### Crystals of space group P-3m1 that contain sulfur and their calculated density, minimum direct gap and lattice parameter a

The table below lists the density, minimum direct gap and lattice parameter a of 11 crystals of space group P-3m1 that contain sulfur, all of which were calculated with r2SCAN+rVV10 in VASP 6.6.1.

| crystal | density (g/cm³) | minimum direct gap (eV) | a (Å) |
|---|---|---|---|
| CdZnS2 | 4.611 | 1.8 | 4.2040 |
| Sc4GeTe6S | 5.199 | 0.9 | 4.0601 |
| MgPb2SeS2 | 6.670 | 1.2 | 4.0466 |
| Zr2As2S | 5.189 | 1.0 | 3.7771 |
| ZrPtSe2S2 | 6.258 | 1.0 | 3.6889 |
| HfPtSe2S2 | 7.370 | 1.3 | 3.6639 |
| HfPtS4 | 6.742 | 1.6 | 3.5793 |
| TiSnS4 | 3.841 | 0.8 | 3.5489 |
| GeSnS4 | 4.134 | 1.4 | 3.5379 |
| TiPtS4 | 5.316 | 0.6 | 3.4850 |
| BS | 2.569 | 3.4 | 3.0490 |

Within this set, the density does not follow the minimum direct gap in any recognisable way. Among these crystals, BS has the largest minimum direct gap, at 3.4 eV, while TiPtS4 has the smallest, at 0.6 eV.

It should be kept in mind that these calculations say nothing about whether every crystal listed can be synthesised, and some are known only from theory.